**Band gap and lattice parameter a of crystals of space group P3m1 that contain tellurium**

For 7 crystals of space group P3m1 that contain tellurium, we calculated the band gap and lattice parameter a with optB88-vdW, using VASP. The results are collected in the following table. No calculation is involved in the mean atomic mass. It is fixed by the formula.

```
crystal,band gap (eV),mean atomic mass (u),a (Å)
GeBi3SbTe7,0.38,142.88,4.40
Hg3Te2Se,0.00,155.99,4.61
Ga4TeSeS2,0.00,68.70,3.81
SnPb5TeSe5,0.34,139.76,4.40
Zn5SnTeSe5,0.00,80.67,4.10
Ge5SnTeSe5,0.50,83.69,4.09
YInGe2Te5,0.19,109.67,4.31
```

Of all crystals here, Ga4TeSeS2 comes out with the smallest lattice parameter a, 3.81 Å. At the other end is Hg3Te2Se, with 4.61 Å. On the whole, a higher mean atomic mass tends to come with a larger lattice parameter a. An exception: Ge5SnTeSe5 has a mean atomic mass of 83.69 u and Zn5SnTeSe5 one of 80.67 u, so the mean atomic mass of Ge5SnTeSe5 is higher. Even so, the lattice parameter a of Ge5SnTeSe5 (4.09 Å) is smaller than that of Zn5SnTeSe5 (4.10 Å).